**Films with (100) faces and their calculated density of states near the Fermi level, mean nearest-neighbour distance, work function and surface energy**

The following table holds calculated values. It gives the density of states near the Fermi level, mean nearest-neighbour distance, work function and surface energy for 9 films with (100) faces. The calculations used PBEsol in VASP.

<table>
<tr><th>crystal</th><th>crystal structure</th><th>film</th><th>DOS within 0.2 eV of the Fermi level (states/eV per atom)</th><th>mean nearest-neighbour distance (Å)</th><th>work function (eV)</th><th>surface energy (J/m²)</th></tr>
<tr><td>ThAu2Si2(100)</td><td>I4/mmm</td><td>8.6 Å</td><td>0.5</td><td>2.5968</td><td>4.42</td><td>1.345</td></tr>
<tr><td>SrCuPbO3(100)</td><td>Imm2</td><td>7.0 Å</td><td>0.1</td><td>2.0600</td><td>2.63</td><td>0.606</td></tr>
<tr><td>Nb2WMo2(100)</td><td>C2/m</td><td>13.0 Å</td><td>0.7</td><td>2.6574</td><td>3.76</td><td>2.981</td></tr>
<tr><td>PdPtSi(100)</td><td>C2/m</td><td>6.5 Å</td><td>0.3</td><td>2.3956</td><td>4.72</td><td>1.334</td></tr>
<tr><td>HfTiN(100)</td><td>Pmn2_1</td><td>6.2 Å</td><td>1.0</td><td>2.0227</td><td>3.26</td><td>2.695</td></tr>
<tr><td>NiAs2(100)</td><td>Pnnm</td><td>9.5 Å</td><td>0.3</td><td>2.2805</td><td>4.78</td><td>1.448</td></tr>
<tr><td>CrP2(100)</td><td>C2/m</td><td>3.5 Å</td><td>0.7</td><td>2.2687</td><td>4.73</td><td>1.630</td></tr>
<tr><td>TaNbN(100)</td><td>P4/nmm</td><td>4.7 Å</td><td>0.8</td><td>2.0635</td><td>3.88</td><td>2.724</td></tr>
<tr><td>Si7C(100)</td><td>C2/m</td><td>7.5 Å</td><td>0.3</td><td>2.0604</td><td>4.82</td><td>0.071</td></tr>
</table>

Among these crystals, the density of states near the Fermi level is highest for HfTiN(100) (1.0 states/eV per atom). It is lowest for SrCuPbO3(100) (0.1 states/eV per atom). Crystals with a higher surface energy mostly have a higher density of states near the Fermi level as well. Nb2WMo2(100) and HfTiN(100) form an exception. Nb2WMo2(100) has the higher surface energy of the two, with 2.981 J/m² against 2.695 J/m². Its density of states near the Fermi level, however, is lower, with 0.7 states/eV per atom against 1.0 states/eV per atom.